Calculated formation energy and mean nearest-neighbour distance for crystals that contain nickel

Here are 14 crystals that contain nickel with their formation energy and mean nearest-neighbour distance. The values come from PET-OMat-S calculations run in UPET. The mean atomic mass doesn't come out of the calculations at all. It is fixed by the formula.

\begin{tabular}{lrrr}
\hline
crystal & formation energy (eV/atom) & mean atomic mass (u) & mean nearest-neighbour distance (Å) \\
\hline
CaCoNiSn2 (I-4m2) & -0.2536 & 79.0 & 2.69 \\
Ni4AgAuSn2 (R3m) & 0.0588 & 97.1 & 2.68 \\
Ni2Cu3Ag4Sn3 (P3m1) & 0.0921 & 91.3 & 2.68 \\
Fe2Ni2PdPt3 (Pmmm) & -0.1812 & 115.1 & 2.63 \\
Nd2NiSi3 (P-6m2) & -0.6961 & 71.9 & 2.60 \\
Zn3GaNi3Pb (Amm2) & 0.0364 & 81.1 & 2.54 \\
CoNi2Ru (P-6m2) & 0.1241 & 69.3 & 2.50 \\
ZrNi5 (F-43m) & -0.3267 & 64.1 & 2.49 \\
TaNi2Si (P4mm) & -0.3021 & 81.6 & 2.46 \\
MnCrNi2As2 (Pmm2) & -0.1413 & 62.4 & 2.37 \\
FeNiSiGe (P2\_1) & -0.3159 & 53.8 & 2.34 \\
V2CoNiSi2 (R3m) & -0.4738 & 45.9 & 2.33 \\
CrNiP2 (P-3m1) & -0.4563 & 43.2 & 2.31 \\
CoNiB (Fmmm) & -0.2604 & 42.8 & 2.12 \\
\hline
\end{tabular}

The largest mean nearest-neighbour distance here belongs to CaCoNiSn2, at 2.69 Å. The smallest mean nearest-neighbour distance belongs to CoNiB, at 2.12 Å. Broadly, the crystals with a larger mean nearest-neighbour distance are the ones with a higher mean atomic mass, though there are exceptions. A case that breaks the pattern is CaCoNiSn2. Its mean nearest-neighbour distance is larger than that of Fe2Ni2PdPt3 (2.69 Å vs. 2.63 Å), and still its mean atomic mass is lower, 79.0 u against 115.1 u for Fe2Ni2PdPt3. Nd2NiSi3 also goes against the trend when compared with TaNi2Si. Its mean nearest-neighbour distance is larger at 2.60 Å against 2.46 Å, while its mean atomic mass is lower at 71.9 u against 81.6 u. Bear in mind that some of these crystals exist only on paper, and calculations like these don't show which ones can be made.